The table lists minimum direct gaps for 8 crystals that contain copper, calculated at the SCAN0 level with VASP. The crystal structures were relaxed beforehand with r2SCAN. Mean atomic masses are taken from the formulas, not from the calculations.

| crystal | structure | mean atomic mass (u) | minimum direct gap (eV) |
|---|---|---|---|
| Cu2HgSnSe4 | I-4 | 95.28 | 0.9 |
| CdCu4HgSn2Te8 | Amm2 | 114.09 | 1.1 |
| CdCu2SnSe4 | I-4 | 84.26 | 1.3 |
| Cu2AgSbS4 | I-42m | 60.62 | 1.5 |
| Cu2ZnSnSe4 | I-4 | 78.38 | 1.5 |
| LiCu2SbS4 | I-42m | 48.00 | 2.0 |
| NaCu2SbS4 | I-42m | 50.01 | 2.2 |
| CuCSN | P6_3mc | 30.41 | 4.5 |

In general, the mean atomic mass is lower where the minimum direct gap is larger. CdCu4HgSn2Te8 and Cu2HgSnSe4 go against this tendency: CdCu4HgSn2Te8 has the larger minimum direct gap (1.1 eV against 0.9 eV), yet its mean atomic mass is higher (114.09 u against 95.28 u). Averaged over the 4 crystals that contain sulfur, the minimum direct gap is 2.5 eV, compared with 1.2 eV for the rest. Among these crystals, the largest minimum direct gap belongs to CuCSN and the smallest minimum direct gap to Cu2HgSnSe4.